6 nitrogen-doped crystals, substitution energy and gap between filled and empty levels. All values calculated with PBEsol in ABINIT.

```
crystal  crystal structure                                                            defect  substitution energy (eV)  gap between filled and empty levels (eV)
AlGaO3                  R3                                         N-doped, cell of 40 atoms                     4.997                                      0.96
SnSiO4                Cmmm                                         N-doped, cell of 24 atoms                     4.474                                      0.47
TaNbO5              Pmc2_1                                         N-doped, cell of 28 atoms                     4.376                                      0.69
C                 I4_1/amd  N-doped, −1% biaxial strain in the (001) plane, cell of 32 atoms                     4.157                                      0.00
Si5Ge                 P2/m                                         N-doped, cell of 24 atoms                     0.769                                      0.00
SiC                   P3m1                                         N-doped, cell of 40 atoms                    −0.685                                      0.00
```

The table shows a tendency toward a larger gap between filled and empty levels in crystals with a higher substitution energy. N-doped SnSiO4 and N-doped TaNbO5 depart from this. The substitution energy of N-doped SnSiO4 is higher (4.474 eV against 4.376 eV), but its gap between filled and empty levels is smaller (0.47 eV against 0.69 eV). Mean gap between filled and empty levels: 0.71 eV for the 3 crystals that contain oxygen, 0.00 eV for the rest.

The energies given are for neutral defects, with the pure elements as the source and sink of exchanged atoms.